Here are the surface energy and work function of 11 films with (001) faces, as obtained from r2SCAN calculations with the unnamed plane-wave code.

```
crystal	crystal structure	film	surface energy (J/m²)	work function (eV)
Ir(001)	fcc	15.3 Å	3.09	5.623
Zr2Cu(001)	I4/mmm	11.0 Å	2.31	3.848
NiSi(001)	Pnma	13.8 Å	2.07	4.512
NiRuGe2(001)	P2_1	9.5 Å	1.94	4.549
Ti2AlO5(001)	Cmcm	4.8 Å	1.62	3.379
ThN(001)	rock salt	5.1 Å	1.29	3.255
Al(001)	fcc	6.1 Å	1.11	4.451
RhSb2(001)	P2_1/c	9.0 Å	0.94	4.631
BaSi2(001)	P4_332	11.7 Å	0.79	3.005
Ca2InN(001)	Cmcm	12.5 Å	0.68	3.266
Te(001)	Pm-3m	12.8 Å	0.16	4.846
```

Of all entries, Ir(001) has the highest surface energy (3.09 J/m²), while the surface energy of Te(001) is lowest (0.16 J/m²). I could not find a consistent link between the surface energy and the work function in these data.